Scope: 6 crystals of space group P3m1. Quantities: minimum direct gap and effective hole mass. All were calculated with mBJ in VASP. Geometry relaxation was done with a different method, LDA, before these calculations.

```
crystal	minimum direct gap (eV)	hole mass (mₑ)
LuScO3	5.669	0.99
ZrHfTiO6	3.318	0.77
ScAlInN3	3.184	0.79
Mg3Te2Se	3.133	0.60
Zn3Te2Se	1.980	0.33
Hg3SeS2	0.341	0.15
```

LuScO3 has the largest effective hole mass in the table, at 0.99 mₑ. Hg3SeS2 has the smallest, at 0.15 mₑ. The trend is positive. Crystals whose minimum direct gap is larger usually show a larger effective hole mass. An exception: ZrHfTiO6 has a larger minimum direct gap than ScAlInN3 (3.318 eV, 3.184 eV), but a smaller effective hole mass (0.77 mₑ, 0.79 mₑ). For crystals that contain selenium (3 of them), the average effective hole mass is 0.36 mₑ. For the others it is 0.85 mₑ.